Crystals of the Cu3Au type and their Young's modulus and maximum zone-centre phonon frequency without LO shift

So far, 10 crystals of the Cu3Au type have been calculated with LDA in CP2K 2026.2, and their Young's modulus and maximum zone-centre phonon frequency without LO shift are listed in the table.

| crystal | Young's modulus (GPa) | max. phonon at Γ, no LO shift (cm⁻¹) |
|---|---|---|
| Ni3Si | 323.6 | 349 |
| Ni3Ge | 275.4 | 308 |
| ZrNi3 | 207.7 | 261 |
| YAl3 | 163.2 | 302 |
| ZrZn3 | 144.3 | 231 |
| Ti3Hg | 143.0 | 246 |
| Ag3Hg | 84.7 | 162 |
| YIn3 | 84.2 | 171 |
| YSn3 | 60.2 | 155 |
| YPb3 | 39.6 | 129 |

Ranked by maximum zone-centre phonon frequency without LO shift, Ni3Si stands at the top with 349 cm⁻¹ and YPb3 at the bottom with 129 cm⁻¹. Crystals with a higher maximum zone-centre phonon frequency without LO shift mostly have a higher Young's modulus as well, though not in every case. The trend does not hold for YAl3 and ZrNi3. Although YAl3 has the higher maximum zone-centre phonon frequency without LO shift (302 cm⁻¹ against 261 cm⁻¹), its Young's modulus is lower: 163.2 GPa against 207.7 GPa.